The lattice parameter a and Fermi velocity given here for 12 crystals of space group R3m that contain carbon are computed values. They come from r2SCAN+rVV10 calculations carried out with VASP.

```
crystal,a (Å),mean Fermi velocity (×10⁵ m/s)
SiSn2C,3.628,7.288
GePbC2,3.428,5.021
NbSnPbC,3.382,6.856
TaSnPbC,3.367,6.744
GeSnC2,3.357,3.993
ZrTaCN,3.196,7.686
ZrCrCN,3.189,4.078
NbSiC2,3.166,3.245
TaSiC2,3.165,4.360
HfSiSnC,3.138,3.624
NbVBC,3.100,3.921
TiWC,3.003,2.655
```

The lattice parameter a of SiSn2C is the largest in this set, at 3.628 Å. At the other end, TiWC has a lattice parameter a of 3.003 Å. The Fermi velocity generally increases with the lattice parameter a. This holds for most, though not necessarily all, of the crystals. The trend does not hold for GePbC2 and ZrTaCN. GePbC2 has a larger lattice parameter a than ZrTaCN (3.428 Å and 3.196 Å). Its Fermi velocity of 5.021 ×10⁵ m/s is still lower than the 7.686 ×10⁵ m/s of ZrTaCN. Averaged over the 5 crystals that contain tin, the lattice parameter a is 3.374 Å. Averaged over the rest, it is 3.178 Å. Compare NbSnPbC and GeSnC2. Their lattice parameters a are 3.382 Å and 3.357 Å, nearly equal. Their Fermi velocities are 6.856 ×10⁵ m/s and 3.993 ×10⁵ m/s, clearly different.

Whether every crystal listed here can be made is not shown by these calculations. Some are known only on paper.